### Computed ionisation energy and surface energy for films with (11-20) faces

I ran PBEsol calculations in VASP 6.6.1 for 16 films with (11-20) faces, and the table below gives the ionisation energy and surface energy that came out of them.

| crystal | crystal structure | film | ionisation energy (eV) | surface energy (J/m²) |
|---|---|---|---|---|
| LiMoO2(11-20) | R-3m | 5.5 Å | 3.142 | 1.543 |
| Ga3SbAs2(11-20) | P3m1 | 8.2 Å | 4.795 | 0.573 |
| Al2SbP(11-20) | P3m1 | 12.3 Å | 4.828 | 0.513 |
| Cd2AsBr(11-20) | P3m1 | 6.2 Å | 5.091 | 0.405 |
| CdSiTeC(11-20) | R3m | 5.8 Å | 5.199 | 0.548 |
| Cd2SeS(11-20) | R-3m | 3.9 Å | 5.288 | 0.442 |
| In4CdP4Se(11-20) | R3m | 8.4 Å | 5.296 | 0.598 |
| CuCl(11-20) | wurtzite | 7.4 Å | 5.340 | 0.050 |
| GaAlAs2(11-20) | P3m1 | 8.0 Å | 5.371 | 0.668 |
| CdHgS2(11-20) | P3m1 | 4.2 Å | 5.891 | 0.255 |
| Zn3BeSeS3(11-20) | R3m | 9.4 Å | 5.891 | 0.400 |
| YScO3(11-20) | R3c | 8.3 Å | 5.940 | 1.304 |
| MgZn2CdS4(11-20) | P3m1 | 3.9 Å | 6.308 | 0.398 |
| NaLiCl2(11-20) | R-3m | 7.5 Å | 6.544 | 0.302 |
| Al2O3(11-20) | R3m | 7.6 Å | 6.730 | 1.685 |
| AlGaO3(11-20) | R3m | 6.2 Å | 6.839 | 1.504 |

No crystal in the table has an ionisation energy above that of AlGaO3(11-20), which is 6.839 eV, or below that of LiMoO2(11-20), which is 3.142 eV. I looked for a link between the ionisation energy and the surface energy, but within this table there is none that stands out. Zn3BeSeS3(11-20) and YScO3(11-20) have nearly the same ionisation energy, 5.891 eV and 5.940 eV, yet their surface energies differ clearly, at 0.400 J/m² and 1.304 J/m².